Calculated distance to the site's neighbours, density of states near the Fermi level and change in volume per atom of point defects in crystals that contain aluminium

In this experiment the distance to the site's neighbours, density of states near the Fermi level and change in volume per atom of 15 point defects in crystals that contain aluminium were computed with PBEsol, and VASP was used for all runs. The table collects the results.

| crystal | crystal structure | defect | mean distance to neighbours (Å) | DOS within 0.4 eV of the Fermi level (states/eV per atom) | change in volume (%) |
|---|---|---|---|---|---|
| TiAl | P4/mmm | W-doped, cell of 32 atoms | 2.7897 | 0.83 | −0.5 |
| NbAl6W | Cmmm | Zn-doped, cell of 32 atoms | 2.7845 | 0.27 | −0.3 |
| Ta3AlC2 | P6_3/mmc | 5.56% W | 2.1899 | 0.22 | −0.3 |
| Ti5TaAl2C4 | P3m1 | 12.5% Zn | 2.9617 | 0.34 | 0.0 |
| AlNi | CsCl type | Ga-doped, cell of 32 atoms | 2.4812 | 0.43 | 0.1 |
| Ti4AlSi3 | I4/mmm | 6.25% Ta | 2.7449 | 0.61 | 0.4 |
| Mn3AlN | Pm-3m | 25% C | 1.8809 | 0.78 | 0.6 |
| Al2Cu | P-3m1 | Li-doped, +2% biaxial strain in the (0001) plane, cell of 27 atoms | 2.7397 | 0.31 | 0.7 |
| TiAl3 | I4/mmm | Hf-doped, cell of 36 atoms | 2.8502 | 0.43 | 1.0 |
| Al5Co2Ni2Ir | R3m | 5% Sn | 2.5617 | 0.56 | 1.4 |
| AlGa2PN2 | P3m1 | Cd-doped, cell of 36 atoms | 2.2980 | 0.06 | 1.4 |
| Al3Cu2 | I4/mmm | Cd-doped, cell of 25 atoms | 2.8275 | 0.34 | 1.5 |
| AlPd | CsCl type | Sc-doped, cell of 32 atoms | 2.7065 | 0.33 | 1.5 |
| Al7Cu | C2/m | Cd-doped, cell of 24 atoms | 2.8546 | 0.38 | 1.6 |
| Al4Ni3 | C2/m | 16.7% Pd | 2.6905 | 0.26 | 2.8 |

For this set of crystals, knowing the change in volume per atom says little about the density of states near the Fermi level. The highest density of states near the Fermi level in this set belongs to W-doped TiAl (0.83 states/eV per atom) and the lowest to Cd-doped AlGa2PN2 (0.06 states/eV per atom).